The Debye temperature, elastic constant C13 and elastic constant C11 given here for 13 crystals of four elements are calculated values, obtained with SevenNet-0 in SevenNet.

| crystal | elastic Debye temperature (K) | C13 (GPa) | C11 (GPa) |
|---|---|---|---|
| V2CrWN4 (P-3m1) | 459.0 | 135 | 430.2 |
| Zr2HfCN2 (P-3m1) | 505.5 | 175 | 387.8 |
| YTaGe2O8 (I-4) | 479.6 | 130 | 344.0 |
| Zr2SiGeO8 (I-4m2) | 600.5 | 129 | 341.4 |
| Sr2ZrTaO6 (P4/mmm) | 460.5 | 84 | 317.4 |
| ZrHf2CN (R3m) | 312.6 | 126 | 292.4 |
| Ta3NbCr2C6 (P3) | 344.0 | 169 | 269.1 |
| Mg2ZrTiO6 (P4/mmm) | 571.8 | 101 | 253.0 |
| Al3InC2O2 (P3m1) | 498.7 | 86 | 212.0 |
| La2RuBiO6 (R3) | 217.2 | 80 | 165.6 |
| In3SbAsN (P3m1) | 148.5 | 38 | 61.9 |
| AlGaCdS4 (I-4) | 275.3 | 29 | 49.9 |
| CsRbCl2O6 (R3m) | 155.2 | 10 | 26.8 |

The highest elastic constant C11 in the table is found for V2CrWN4 (430.2 GPa), the lowest for CsRbCl2O6 (26.8 GPa). A general tendency is observed for the elastic constant C11 and the elastic constant C13 to rise together. An exception is formed by Zr2SiGeO8 and Ta3NbCr2C6: Zr2SiGeO8 has the higher elastic constant C11 (341.4 GPa against 269.1 GPa), yet its elastic constant C13 is lower (129 GPa against 169 GPa). Crystals that contain zirconium, 5 in number, average 318.4 GPa in elastic constant C11, while the remaining crystals average 194.9 GPa.